## Volume per atom and Fermi velocity of crystals of two elements

For 9 crystals of two elements, we calculate the volume per atom and Fermi velocity with PBEsol, running the calculations in the unnamed code, and collect the results in the table below.

```
crystal     structure  volume per atom (Å³)  mean Fermi velocity (×10⁵ m/s)
CuRh             P3m1                  12.6                             3.4
SiSn        CsCl type                  20.4                            14.7
SiSn            I-4m2                  21.0                            12.6
Al2Ni       CdI2 type                  13.5                             6.0
Ir2B     antifluorite                  12.3                             6.4
TiGa3          P4/mmm                  16.4                             4.6
CdAu        CsCl type                  18.3                            15.1
NiSn        NiAs type                  16.8                             6.9
TlBi        CsCl type                  29.4                            10.8
```

Where the volume per atom is larger, the Fermi velocity tends to be higher too. With a volume per atom of 29.4 Å³, TlBi outranks CdAu at 18.3 Å³. Its Fermi velocity, however, comes out lower: 10.8 ×10⁵ m/s for TlBi against 15.1 ×10⁵ m/s for CdAu. TlBi has the largest volume per atom in the table, 29.4 Å³, while Ir2B has the smallest, 12.3 Å³.